Calculated Poisson's ratio, volume per atom and shear modulus of crystals of space group P6_3mc

Calculated values of the Poisson's ratio, volume per atom and shear modulus are reported here for 13 crystals of space group P6_3mc. All calculations used PET-OMAD-S as implemented in UPET.

| crystal | Poisson's ratio | volume per atom (Å³) | shear modulus (GPa) |
|---|---|---|---|
| SiC | 0.18 | 10.3 | 176 |
| NbAlWC | 0.25 | 13.7 | 108 |
| ZnS | 0.30 | 19.2 | 34 |
| TaGaC2 | 0.34 | 13.4 | 60 |
| MoSiC2 | 0.34 | 11.4 | 76 |
| VGaC2 | 0.35 | 11.9 | 56 |
| WSiC2 | 0.35 | 11.5 | 77 |
| HgZnTe2 | 0.35 | 31.2 | 15 |
| ScCdGe | 0.37 | 19.1 | 22 |
| CdS | 0.38 | 24.7 | 16 |
| MgHgS2 | 0.38 | 23.9 | 15 |
| HgCdTe2 | 0.38 | 34.4 | 10 |
| HgS | 0.39 | 25.3 | 13 |

- As a rule, though not without exception, the crystals with a larger volume per atom show a lower shear modulus.
- The tendency does not hold for NbAlWC and MoSiC2. Although NbAlWC has a larger volume per atom (13.7 Å³, against 11.4 Å³ for MoSiC2), its shear modulus of 108 GPa is higher than the 76 GPa of MoSiC2.
- The highest shear modulus in the table belongs to SiC (176 GPa). The lowest belongs to HgCdTe2 (10 GPa).
- A mean shear modulus of 110 GPa is found for the 3 entries that contain silicon, as against 35 GPa for the others.
- The group series ZnS 34 GPa, CdS 16 GPa, HgS 13 GPa shows a steady decrease in shear modulus from each member to the next.